Lattice thermal conductivity at 300 K, minimum optical phonon frequency, maximum zone-centre phonon frequency without LO shift and formation energy of crystals of space group P3m1

The table lists the lattice thermal conductivity at 300 K, minimum optical phonon frequency, maximum zone-centre phonon frequency without LO shift and formation energy of 7 crystals of space group P3m1, calculated with PBEsol in the unnamed plane-wave code.

| crystal | lattice thermal conductivity at 300 K (W/(m K)) | min. optical phonon at Γ (cm⁻¹) | max. phonon at Γ, no LO shift (cm⁻¹) | formation energy (eV/atom) |
|---|---|---|---|---|
| GaB2Sb3 | 28.88 | 48.6 | 572 | 0.35 |
| MgZn5Se2S4 | 11.95 | 31.3 | 368 | -0.86 |
| Ga3AlAs4 | 28.93 | 47.7 | 364 | -0.33 |
| Ga3InAs2P2 | 14.51 | 39.1 | 358 | -0.28 |
| Ga6SbAs4P | 18.91 | 33.6 | 344 | -0.26 |
| Al2GaInSb4 | 11.72 | 30.5 | 316 | -0.09 |
| Hg6Te3Se2S | 0.46 | 13.9 | 235 | -0.15 |

The formation energy does not follow the maximum zone-centre phonon frequency without LO shift in any clear way here.